Data set on crystals of space group P-43m that contain nitrogen: Young's modulus, Grüneisen parameter and lattice parameter a

This section reports the Young's modulus, Grüneisen parameter and lattice parameter a of 14 crystals of space group P-43m that contain nitrogen. The values were calculated with UPET, using PET-OMAD-S.

```
crystal  Young's modulus (GPa)  Grüneisen parameter at 300 K   a (Å)
Al4PN3                   186.6                          0.25  4.6607
Al4P3N                   133.2                          0.45  5.1817
Al4As3N                  113.1                          0.52  5.3353
In4As3N                   76.7                          0.64  5.8141
In4AsN3                   91.8                          0.69  5.2655
Ga4P3N                   139.8                          0.69  5.2023
In4SbN3                   83.7                          0.76  5.3772
Ga3BN4                   317.0                          0.85  4.2758
Al3BN4                   385.8                          0.90  4.1970
B4As3N                   322.3                          0.96  4.5084
Ga4PN3                   198.7                          1.02  4.7430
B4AsN3                   490.9                          1.27  3.9494
InB3N4                   392.2                          1.38  3.9990
ScB3N4                   339.5                          1.42  3.9573
```

The lowest Young's modulus was calculated for In4As3N, 76.7 GPa, whereas B4AsN3 reaches the highest Young's modulus in the set, 490.9 GPa. The lattice parameters a roughly run against the Young's moduli, with the smaller lattice parameters a found mostly among the crystals of higher Young's modulus.

A counterexample is Al4As3N, whose Young's modulus (113.1 GPa) is higher than that of In4AsN3 (91.8 GPa) but whose lattice parameter a (5.3353 Å) is larger than the value for In4AsN3 (5.2655 Å). The mean Young's modulus is 374.6 GPa among the 6 crystals that contain boron and 128.0 GPa among those that do not.